Computed formation energy, elastic constant C33 and Debye temperature for crystals of space group P-6m2

Calculations with PET-MAD-S 1.6 in UPET gave the formation energy, elastic constant C33 and Debye temperature of 10 crystals of space group P-6m2, which are listed in the table.

| crystal | formation energy (eV/atom) | C33 (GPa) | elastic Debye temperature (K) |
|---|---|---|---|
| Ba3SeS2 | -2.3998 | 82 | 227 |
| ZrHf3Nb4N8 | -1.6524 | 553 | 613 |
| HfNb3N4 | -1.4902 | 575 | 640 |
| TaV2N3 | -1.3434 | 793 | 795 |
| Ta2VN3 | -1.3405 | 770 | 660 |
| Ti4InSnC2 | -0.8325 | 231 | 506 |
| Sr2Ag2PbAs | -0.6625 | 52 | 204 |
| TaMo3As4 | -0.3450 | 411 | 459 |
| Rh9Mo | -0.0186 | 449 | 410 |
| AlRuWC | 0.0223 | 487 | 445 |

The Debye temperature mostly rose with the elastic constant C33 across the table. An exception appeared between Rh9Mo and Ti4InSnC2. The elastic constant C33 was 449 GPa for Rh9Mo and 231 GPa for Ti4InSnC2, but the Debye temperature was 410 K and 506 K, so the Debye temperature of Rh9Mo was lower.